### Crystals of space group Cm: density and formation energy

We start from a table of 15 crystals of space group Cm. The columns give the density and formation energy, which were obtained from PBE+D3(BJ) calculations run in the unnamed plane-wave code.

```
crystal       density (g/cm³)  formation energy (eV/atom)
SnSeICl                   4.6                      −0.441
Zr2CdHgP3Cl3              5.1                      −0.722
BiSb3TeSe4S               6.3                      −0.248
BiSb3Te2Se3S              6.4                      −0.194
BiSb3Te4Se2               6.8                      −0.219
BiSb5Te9                  6.8                      −0.143
TiNbSnTe6                 6.9                      −0.404
In2Bi2Te3Se3              7.0                      −0.237
BiSbSe3                   7.0                      −0.285
BiSbBr                    7.1                      −0.327
Bi3Sb3Te5Se4              7.1                      −0.256
BiSbI                     7.3                      −0.251
WSnTe2S2                  7.3                      −0.240
Bi5SbTe8Se                7.7                      −0.230
NbW3Te3S5                 8.1                      −0.675
```

Comparing density with formation energy, we find no clear relation between the two in this table.